## A table of band gap, ionisation energy and electron affinity for films that contain oxygen

The table below lists the band gap, ionisation energy and electron affinity of 14 films that contain oxygen, calculated with HSE06 in the unnamed plane-wave code. The structures themselves were relaxed with PBEsol, not with the method used for the values.

```
crystal             crystal structure                     film  band gap (eV)  ionisation energy (eV)  electron affinity (eV)
Li2VAlO4(100)                    Pmmn                   10.1 Å           2.99                    4.38                   1.399
La2MgHfO6(11-20)                    –   11 Å, O at the surface           5.18                    6.72                   1.545
Sc2O3(10-11)                    P-3m1                   10.3 Å           1.51                    3.10                   1.589
KLaHf2O6(100)                   I-42m                   11.4 Å           5.27                    6.86                   1.590
SrCaTi2O6(100)                  I-42m                    5.4 Å           4.92                    6.60                   1.683
Li2ScInO4(100)                  I-4m2                    8.5 Å           3.97                    6.09                   2.116
Mg2ZnO3(11-20)                  P-3m1                    7.5 Å           2.70                    5.46                   2.759
Cd2H2BrClO2(11-20)               P3m1                    3.7 Å           4.81                    8.35                   3.537
MgGaInO4(11-20)                   R3m                    8.4 Å           3.35                    6.94                   3.588
La2MgHfSeO5(11-20)                  –  11 Å, Se at the surface           3.76                    7.53                   3.764
LuGaO3(001)                      C2/m                    6.0 Å           3.57                    7.37                   3.796
CoAgO2(11-20)                P6_3/mmc                    7.1 Å           1.81                    5.69                   3.887
GeO2(0001)                     P3_121                   13.3 Å           5.18                    9.67                   4.490
PbO2(100)                        Pbcn                   10.1 Å           0.97                    8.65                   7.686
```

As a rule, the larger the electron affinity, the higher the ionisation energy, though not without exceptions. One pair that goes against it is Mg2ZnO3(11-20) (electron affinity 2.759 eV, ionisation energy 5.46 eV) and La2MgHfO6(11-20) (electron affinity 1.545 eV, ionisation energy 6.72 eV). Mg2ZnO3(11-20) has the larger electron affinity, yet its ionisation energy is lower.

Likewise, CoAgO2(11-20) has a larger electron affinity than KLaHf2O6(100) (3.887 eV and 1.590 eV), while its ionisation energy is lower (5.69 eV and 6.86 eV). For Sc2O3(10-11) the electron affinity is 1.589 eV and the ionisation energy 3.10 eV. For KLaHf2O6(100) these are 1.590 eV and 6.86 eV: nearly the same electron affinity, clearly different ionisation energy.